## The density of states near the Fermi level, degree of spin polarisation near the Fermi level and maximum atomic spin moment of crystals of space group P4/mmm

I ran PBE calculations in FLEUR for 11 crystals of space group P4/mmm, and the table below gives the density of states near the Fermi level, degree of spin polarisation near the Fermi level and maximum atomic spin moment that came out of them. The crystal structures themselves had been relaxed beforehand with PBEsol.

| crystal | DOS within 0.2 eV of the Fermi level (states/eV per atom) | degree of spin polarisation (%) | max. spin moment of an atom (μB) |
|---|---|---|---|
| FeCo7 | 1.069 | 65.0 | 2.6 |
| TiAg2Au | 0.700 | 24.4 | 0.7 |
| Fe2CoPt5 | 0.764 | 20.9 | 3.1 |
| Al5NiW2 | 0.564 | 23.5 | 0.2 |
| Mn3NiAs | 0.778 | 48.9 | 3.8 |
| AlNi6Cu | 1.030 | 41.1 | 0.4 |
| Mn3NiP | 0.870 | 36.5 | 3.7 |
| Mn3Zn4Re | 0.538 | 23.3 | 3.1 |
| TiAl4Ag2Mo | 0.553 | 19.1 | 1.1 |
| Mn5Co4Pt | 0.729 | 76.5 | 3.3 |
| AlCo6Cu | 1.264 | 79.2 | 1.7 |

Mn3NiAs comes out with the largest maximum atomic spin moment in the table (3.8 μB), and Al5NiW2 with the smallest maximum atomic spin moment (0.2 μB). As far as this table goes, the degree of spin polarisation near the Fermi level shows no clear dependence on the maximum atomic spin moment. The mean maximum atomic spin moment is 3.5 μB for the 4 crystals that contain manganese and 1.4 μB for all the others.